### Minimum direct gap, density and volume per atom of crystals that contain tin: calculated values

The minimum direct gap, density and volume per atom of 13 crystals that contain tin have been calculated with r2SCAN, using VASP. The results are collected in the following table. Unlike the other columns, the mean atomic mass follows directly from the formula.

<table>
<tr><th>crystal</th><th>structure</th><th>minimum direct gap (eV)</th><th>density (g/cm³)</th><th>volume per atom (Å³)</th><th>mean atomic mass (u)</th></tr>
<tr><td>Tl2SnI6</td><td>Fm-3m</td><td>0.153</td><td>5.74</td><td>41.46</td><td>143</td></tr>
<tr><td>CdSn3S4</td><td>R-3m</td><td>0.157</td><td>5.29</td><td>23.43</td><td>75</td></tr>
<tr><td>Ge2SnTe3</td><td>P-3m1</td><td>0.165</td><td>6.30</td><td>28.40</td><td>108</td></tr>
<tr><td>SnTe</td><td>P6_3/mmc</td><td>0.531</td><td>5.07</td><td>40.38</td><td>123</td></tr>
<tr><td>Si7Sn</td><td>Cm</td><td>0.577</td><td>3.02</td><td>21.70</td><td>39</td></tr>
<tr><td>YVNi2Sn2</td><td>R3m</td><td>0.819</td><td>7.25</td><td>18.89</td><td>82</td></tr>
<tr><td>SrTi2SnO6</td><td>Fm-3m</td><td>1.829</td><td>5.50</td><td>12.02</td><td>40</td></tr>
<tr><td>ZrHfSn2O6</td><td>P4/mmm</td><td>2.120</td><td>7.12</td><td>14.07</td><td>60</td></tr>
<tr><td>LiTiSnBiO6</td><td>R3</td><td>2.636</td><td>6.63</td><td>11.98</td><td>48</td></tr>
<tr><td>Li2SnN2</td><td>P-3m1</td><td>2.817</td><td>5.33</td><td>10.00</td><td>32</td></tr>
<tr><td>HfSnO4</td><td>P2_1/m</td><td>3.601</td><td>8.65</td><td>11.56</td><td>60</td></tr>
<tr><td>SiGeSnO6</td><td>P1</td><td>3.825</td><td>4.05</td><td>14.36</td><td>35</td></tr>
<tr><td>Li8TiSnO8</td><td>Amm2</td><td>4.103</td><td>3.19</td><td>10.13</td><td>19</td></tr>
</table>

A tendency is seen for the minimum direct gap to fall as the volume per atom rises: a larger volume per atom mostly goes with a smaller minimum direct gap. This tendency is not followed by SiGeSnO6 and LiTiSnBiO6. Although SiGeSnO6 has the larger volume per atom (14.36 Å³, compared with 11.98 Å³ for LiTiSnBiO6), its minimum direct gap of 3.825 eV is larger than the 2.636 eV of LiTiSnBiO6.